We calculate the densities of states near the Fermi level of 18 crystals of space group P3m1. We use r2SCAN and run the calculations in the unnamed code. The table below shows the results. The geometries are those relaxed with PBEsol, not with the method used for the values. We list the mean atomic mass for comparison. It comes from the formula, not from the calculations.

\begin{tabular}{lrr}
\hline
crystal & DOS within 0.2 eV of the Fermi level (states/eV per atom) & mean atomic mass (u) \\
\hline
Ga3SbAsP & 0.013 & 72.8 \\
Ge3Sn & 0.047 & 84.1 \\
Ge3Pb & 0.117 & 106.3 \\
GeSn & 0.124 & 95.7 \\
SiGe2C & 0.179 & 46.3 \\
HfTaNb2N4 & 0.190 & 75.2 \\
ZrTaNb2N4 & 0.213 & 64.3 \\
GeSn3C2 & 0.244 & 75.5 \\
TiTaNb2N4 & 0.262 & 58.8 \\
TiTaWC3 & 0.327 & 74.8 \\
In2AuPd2 & 0.368 & 127.9 \\
MgZnCuO3 & 0.406 & 33.5 \\
AlNiCu & 0.425 & 49.7 \\
TiV3Al2C2 & 0.479 & 34.8 \\
In2Ni2Au & 0.493 & 108.8 \\
In2Co2Au & 0.617 & 108.9 \\
CuAgIr & 0.699 & 121.2 \\
CoRu6Mo3 & 0.893 & 95.3 \\
\hline
\end{tabular}

The density of states near the Fermi level ranges from 0.013 states/eV per atom for Ga3SbAsP to 0.893 states/eV per atom for CoRu6Mo3. The density of states near the Fermi level neither rises nor falls in any clear way with the mean atomic mass here.